### Calculated elastic constant C12, elastic constant C13 and longitudinal speed of sound for crystals of space group P-3m1

Below are the elastic constant C12, elastic constant C13 and longitudinal speed of sound of 10 crystals of space group P-3m1. Every value was computed with PET-OMat-S using UPET 0.3.1.

```
crystal,C12 (GPa),C13 (GPa),longitudinal speed of sound (km/s)
TiNb2N3,165,235.05,7.5
Hf4NbCrN6,153,192.43,6.0
La2O3,118,78.75,5.0
Al6Co3Ni2Ag,103,85.76,6.0
NiPtTe2,89,74.90,3.6
In3Co2Ni,88,71.96,4.3
Nb2BiAsS4,69,43.57,4.7
CrCuTe2,53,52.61,3.5
MnCdTe2,38,37.82,3.1
BaMg2Bi2,20,19.65,3.2
```

There is a general tendency here: where the longitudinal speed of sound is higher, the elastic constant C12 is usually higher as well. This does not hold for Nb2BiAsS4 and NiPtTe2. The longitudinal speed of sound of Nb2BiAsS4 is higher (4.7 km/s against 3.6 km/s), but its elastic constant C12 of 69 GPa is lower than the 89 GPa of NiPtTe2. The longitudinal speed of sound is highest for TiNb2N3 and lowest for MnCdTe2, at 7.5 km/s and 3.1 km/s respectively.